### Crystals that contain indium, refractive index, effective electron mass and static permittivity

This entry lists 8 crystals that contain indium together with their refractive index, effective electron mass and static permittivity, which I obtained from PBEsol calculations in the unnamed plane-wave code.

\begin{tabular}{lrrrr}
\hline
crystal & structure & long-wavelength refractive index & electron mass (mₑ) & static relative permittivity \\
\hline
Mg2InAgS4 & I-42m & 2.36 & 0.20 & 8.16 \\
Mg2GaIn3O8 & R-3m & 2.00 & 0.25 & 10.21 \\
ScIn3O6 & R3 & 2.21 & 0.27 & 14.75 \\
MgHfIn2O6 & P-3m1 & 2.21 & 0.29 & 19.47 \\
Al2GaInO6 & Cm & 1.99 & 0.30 & 14.51 \\
YAl2InO6 & Cm & 2.02 & 0.32 & 53.90 \\
Al4InN5 & R-3m & 2.46 & 0.48 & 22.98 \\
Sc2Al2InN5 & C2/m & 2.81 & 0.55 & 38.88 \\
\hline
\end{tabular}

Of all entries, Sc2Al2InN5 comes out with the largest effective electron mass (0.55 mₑ), while Mg2InAgS4 has the smallest (0.20 mₑ). Crystals with a higher static permittivity mostly have a larger effective electron mass as well, though not without exceptions.

Compare ScIn3O6 with Al2GaInO6: the first has the higher static permittivity (14.75 against 14.51) and still the smaller effective electron mass (0.27 mₑ against 0.30 mₑ). Averaged over the 4 crystals that contain aluminium, the effective electron mass is 0.41 mₑ. For the rest it is 0.25 mₑ.